For 8 point defects in crystals that contain carbon, maximum atomic spin moment and gap between filled and empty levels were calculated with PBEsol using Quantum ESPRESSO 7.5. The results are tabulated below.

| crystal | crystal structure | defect | max. spin moment of an atom (μB) | gap between filled and empty levels (eV) |
|---|---|---|---|---|
| SiSnC2 | P-4m2 | Si vacancy, cell of 31 atoms | 0.23 | 0.000 |
| TiSiC2 | P3m1 | V-doped, cell of 36 atoms | 0.08 | 0.000 |
| NiCO3 | R-3c | Ni vacancy, cell of 39 atoms | 1.54 | 0.000 |
| MnCO3 | R-3c | Cu-doped, cell of 40 atoms | 4.10 | 0.000 |
| TiSi6C7 | R3m | 4.76% B | 0.22 | 0.266 |
| Si2CO6 | C2 | 25% Sb | 0.17 | 0.366 |
| LiC | Immm | far pair of B dopants, cell of 32 atoms | 0.13 | 0.428 |
| Y2C3N6 | C2/m | Ge-doped, cell of 33 atoms | 0.07 | 0.517 |

The gap between filled and empty levels and the maximum atomic spin moment largely run against each other: a larger gap between filled and empty levels usually comes with a smaller maximum atomic spin moment. Against this tendency, TiSi6C7 with 4.76% B has a larger gap between filled and empty levels than V-doped TiSiC2 (0.266 eV against 0.000 eV) and still a larger maximum atomic spin moment (0.22 μB against 0.08 μB).